Listed below are 9 crystals of space group C2/m with their net spin moment per atom and formation energy, all calculated in VASP 6.6.1 with PBEsol.

```
crystal	net moment per atom (μB)	formation energy (eV/atom)
FeHg13	0.183	0.099
ZrTi2NbO8	0.040	-3.095
VAg4	0.000	0.242
Sr4IrRuO8	0.099	-2.133
Mg2CuHg3O6	0.083	-1.174
Ca2LaRuO6	0.299	-2.450
FePd	1.592	-0.020
BaFe2P2Br2	0.382	-0.564
Mn2NiS4	0.280	-0.620
```

Across these crystals, the net spin moment per atom gives no clear guide to the formation energy. Crystals that contain iron, 3 in number, average 0.719 μB in net spin moment per atom. The remaining ones average 0.134 μB. Whether each of these crystals can be made is not settled by such calculations. Some of them exist only on paper.